# Table of minimum direct gaps for crystals of three elements

Listed below are 17 crystals of three elements with their minimum direct gaps. These are calculated values, obtained with r2SCAN+D3(BJ) in VASP 6.6.1. The calculations used crystal structures that had previously been relaxed with r2SCAN. I should add that the mean atomic mass comes from the formula, not from the calculations.

```
crystal   structure  mean atomic mass (u)  minimum direct gap (eV)
SrSnO3         Pnma                 50.87                     2.63
NaBiS2     I4_1/amd                 74.02                     1.17
CsSbF6          R-3                 46.08                     6.30
InCuTe2       I-42d                108.39                     0.44
NaBiS2         Fdd2                 74.02                     1.61
Be2SeS        I-42d                 32.26                     3.28
Ag2SnBr6      Fm-3m                 90.43                     1.18
Rb3K3Bi2      P-6m2                 98.96                     0.35
K2SnI6       P2_1/c                106.48                     1.17
Al2SiO5        C2/c                 20.26                     6.91
CuInS2        I-42d                 60.62                     0.39
LuInO3          R-3                 67.56                     3.35
CsKF2        P4/mmm                 52.50                     5.88
SrSnO3       I4/mcm                 50.87                     2.52
Ca2PI          R-3m                 59.51                     2.25
Cs2SnBr6      Fm-3m                 95.99                     1.82
AlInP2        P-4m2                 50.94                     1.76
```

The largest minimum direct gap belongs to Al2SiO5 (6.91 eV), and the smallest minimum direct gap to Rb3K3Bi2 (0.35 eV). Crystals with a higher mean atomic mass tend, on the whole, to have a smaller minimum direct gap. An exception can be seen in Cs2SnBr6, whose mean atomic mass (95.99 u) is higher than that of CuInS2 (60.62 u), while its minimum direct gap (1.82 eV) is larger than that of CuInS2 (0.39 eV). The mean minimum direct gap is 4.67 eV for the 3 crystals that contain caesium, against 2.07 eV for the rest.